For a first look at crystals of space group P-6m2 that contain oxygen, the table shows the band gaps of 6 of them, as calculated with WC in FLEUR MaX-R8.1. Before these calculations, the crystal structures had been relaxed with a different method, r2SCAN. The mean atomic mass only depends on which atoms are in the formula, so it is not part of the calculated results.

```json
[
  {"crystal": "AlGaIn2O6", "mean atomic mass (u)": 42, "band gap (eV)": 1.82},
  {"crystal": "ScGaIn2O6", "mean atomic mass (u)": 44, "band gap (eV)": 1.85},
  {"crystal": "LaScO3", "mean atomic mass (u)": 46, "band gap (eV)": 1.50},
  {"crystal": "LaYO3", "mean atomic mass (u)": 55, "band gap (eV)": 1.80},
  {"crystal": "LaLuO3", "mean atomic mass (u)": 72, "band gap (eV)": 1.80},
  {"crystal": "Cs6CuAgO2", "mean atomic mass (u)": 100, "band gap (eV)": 1.48}
]
```

The largest band gap belongs to ScGaIn2O6 (1.85 eV), and the smallest to Cs6CuAgO2 (1.48 eV). There is a tendency here: a larger band gap usually goes along with a lower mean atomic mass. Here is one case that does not fit: the band gap is 1.80 eV for LaLuO3 and 1.50 eV for LaScO3, while the mean atomic mass is 72 u for LaLuO3 and 46 u for LaScO3, so LaLuO3 has the higher mean atomic mass of the two.